What follows are the calculated band gaps of 7 crystals with the rock-salt structure. The method was WC+SOC, and the program was FLEUR MaX-R8.1. Before these calculations, the structures had already been relaxed with PBE. Unlike the other columns, the mean atomic mass is not a calculated value. It is read off the formula.

```
crystal  band gap (eV)  mean atomic mass (u)
HfN              0.000                    96
AgF              0.000                    63
PbS              0.158                   120
PbTe             0.217                   167
KF               5.973                    29
NaF              6.052                    21
LiF              8.706                    13
```

There is a clear tendency here. The mean atomic mass is usually lower when the band gap is larger. The tendency does not hold for PbTe and AgF. Of the two, PbTe has the larger band gap, at 0.217 eV compared with 0.000 eV. But its mean atomic mass of 167 u is higher than the 63 u of AgF.